Calculated distance to the site's neighbours and gap between filled and empty levels for point defects in crystals that contain oxygen

I calculated the distance to the site's neighbours and gap between filled and empty levels for 17 point defects in crystals that contain oxygen with HISS, using the unnamed plane-wave code, and put the results in the table below.

| crystal | crystal structure | defect | mean distance to neighbours (Å) | gap between filled and empty levels (eV) |
|---|---|---|---|---|
| NbAlO4 | C2/m | 16.7% Ga | 1.962 | 6.043 |
| SrZrTeO6 | P312 | Ti-doped, cell of 54 atoms | 1.963 | 5.593 |
| SrO2 | Cmcm | 25% Ba | 2.642 | 5.220 |
| CaGe2O5 | P-1 | 5% Se | 2.340 | 4.682 |
| BaO | NiAs type | Ca-doped, cell of 36 atoms | 2.544 | 4.480 |
| GeO2 | P3_121 | 4.17% Se | 2.257 | 4.390 |
| SrSnO3 | Imma | 2.78% S | 2.338 | 4.096 |
| Sr2TiO4 | I4/mmm | 2.78% Se | 2.519 | 3.631 |
| SiO2 | I-42d | Ge-doped, cell of 24 atoms | 2.394 | 2.428 |
| SrTiO3 | I4/mcm | Re-doped, cell of 40 atoms | 1.982 | 2.222 |
| SrZrO3 | Pnma | 4.17% P | 2.463 | 2.202 |
| Ta2O5 | C2/c | 25% Ir | 1.934 | 1.933 |
| SrWO4 | I4_1/a | Sc-doped, cell of 24 atoms | 2.299 | 1.910 |
| LiNbO3 | R3c | 25% Si | 1.792 | 1.869 |
| In2O3 | R-3c | 25% Li | 2.232 | 1.576 |
| Li2O | Pnma | 12.5% P | 2.456 | 1.252 |
| YVO4 | I4_1/a | Hf-doped, cell of 24 atoms | 1.962 | 0.313 |

The gap between filled and empty levels and the distance to the site's neighbours don't appear to be related in any obvious way here. At the top end for distance to the site's neighbours is SrO2 with 25% Ba with 2.642 Å. At the bottom is LiNbO3 with 25% Si with 1.792 Å. A similar gap between filled and empty levels doesn't mean a similar distance to the site's neighbours here. Re-doped SrTiO3 and SrZrO3 with 4.17% P have 2.222 eV and 2.202 eV, but 1.982 Å and 2.463 Å.